We calculated the mean nearest-neighbour distance, ionisation energy and electron affinity of 6 films with (110) faces with PW91, using SIESTA 5.4.2. The table collects the results.

```json
[
  {"crystal": "InBi(110)", "crystal structure": "–", "film": "10 Å, Bi at the surface", "mean nearest-neighbour distance (Å)": 2.961, "ionisation energy (eV)": 4.01, "electron affinity (eV)": 3.8},
  {"crystal": "LaVN2F2(110)", "crystal structure": "Imma", "film": "10.7 Å", "mean nearest-neighbour distance (Å)": 1.893, "ionisation energy (eV)": 5.27, "electron affinity (eV)": 3.9},
  {"crystal": "In2BiAs(110)", "crystal structure": "–", "film": "10 Å, As at the surface", "mean nearest-neighbour distance (Å)": 2.792, "ionisation energy (eV)": 4.54, "electron affinity (eV)": 4.3},
  {"crystal": "ZnCdO2(110)", "crystal structure": "P4/mmm", "film": "4.5 Å", "mean nearest-neighbour distance (Å)": 2.163, "ionisation energy (eV)": 4.58, "electron affinity (eV)": 4.5},
  {"crystal": "In2BiP(110)", "crystal structure": "–", "film": "10 Å, P at the surface", "mean nearest-neighbour distance (Å)": 2.725, "ionisation energy (eV)": 4.66, "electron affinity (eV)": 4.5},
  {"crystal": "ZrSiO4(110)", "crystal structure": "F-43m", "film": "8.8 Å", "mean nearest-neighbour distance (Å)": 1.691, "ionisation energy (eV)": 5.85, "electron affinity (eV)": 4.8}
]
```

The mean nearest-neighbour distance ranges from 1.691 Å for ZrSiO4(110) up to 2.961 Å for InBi(110). Crystals with a higher ionisation energy mostly have a smaller mean nearest-neighbour distance. In2BiP(110) and ZnCdO2(110) go against this. In2BiP(110) has the higher ionisation energy, 4.66 eV to 4.58 eV, while its mean nearest-neighbour distance of 2.725 Å is larger than the 2.163 Å of ZnCdO2(110).